### Table of crystals that contain zinc with their minimum direct gaps

For 18 crystals that contain zinc, the table gives the minimum direct gaps that B3LYP calculations in VASP yield. PBEsol provides the relaxed crystal structures that these calculations start from. Unlike the other columns, the mean atomic mass comes from the formula alone, not from the calculations.

| crystal | minimum direct gap (eV) | mean atomic mass (u) |
|---|---|---|
| ZnCdO2 (Pmc2_1) | 1.949 | 52.4 |
| V2ZnO6 (C2/m) | 3.897 | 29.3 |
| ZnHg2Te3 (P3m1) | 0.748 | 141.6 |
| Zn3Cd2Se2S3 (R3m) | 2.159 | 67.5 |
| ZnPtF6 (R-3) | 4.538 | 46.8 |
| Zn2FeH6 (Fm-3m) | 4.374 | 21.4 |
| Mg2Zn2Te3Se (Pm) | 2.130 | 80.1 |
| Zn2Hg2Te2SeS (P3m1) | 0.912 | 112.3 |
| LiZnN (half-Heusler) | 2.439 | 28.8 |
| ZnSnO3 (R3c) | 3.341 | 46.4 |
| ZnSnP2 (I-42d) | 1.976 | 61.5 |
| Zn2CdTe2Se (P3m1) | 1.421 | 96.2 |
| ZnHgTeSe (R3m) | 0.373 | 118.1 |
| ZnSiN2 (P3m1) | 2.502 | 30.4 |
| Zn2BeS3 (P3m1) | 4.511 | 39.3 |
| ZnO (wurtzite) | 2.894 | 40.7 |
| Mg2Zn3Se2S3 (R3m) | 3.385 | 49.9 |
| MgZnTe2 (P-4m2) | 2.862 | 86.2 |

In most cases, a crystal with a larger minimum direct gap shows a lower mean atomic mass. The tendency does not hold for ZnPtF6 and LiZnN. Although ZnPtF6 has a larger minimum direct gap (4.538 eV against 2.439 eV), its mean atomic mass is higher than that of LiZnN (46.8 u against 28.8 u). The 3 crystals that contain mercury have a mean minimum direct gap of 0.678 eV, the others a mean of 2.959 eV.